# How crystals of space group R3m compare: mean nearest-neighbour distance and density of states near the Fermi level

VASP was used to compute the mean nearest-neighbour distance and density of states near the Fermi level of 11 crystals of space group R3m with rev-vdW-DF2. The table collects the results.

```
crystal,mean nearest-neighbour distance (Å),DOS within 0.2 eV of the Fermi level (states/eV per atom)
ReMoTe4,2.7178,0.7
CdSnPbTe4,3.0632,0.6
NiPt3S4,2.2925,0.6
BeGeTeC,2.0304,0.5
NiSnS3,2.4287,0.5
NbGeSnC,2.2762,0.5
TiPbSe3,2.6669,0.4
Tl4GeC2,2.5306,0.4
SiPbBiSb,2.7521,0.4
In3SbTe6,2.9876,0.3
ZnGeO3,1.9303,0.2
```

Knowing the mean nearest-neighbour distance of a crystal in this table tells you little about its density of states near the Fermi level. ReMoTe4 and SiPbBiSb nearly match in mean nearest-neighbour distance (2.7178 Å and 2.7521 Å). Their density of states near the Fermi level values, 0.7 states/eV per atom and 0.4 states/eV per atom, are far apart.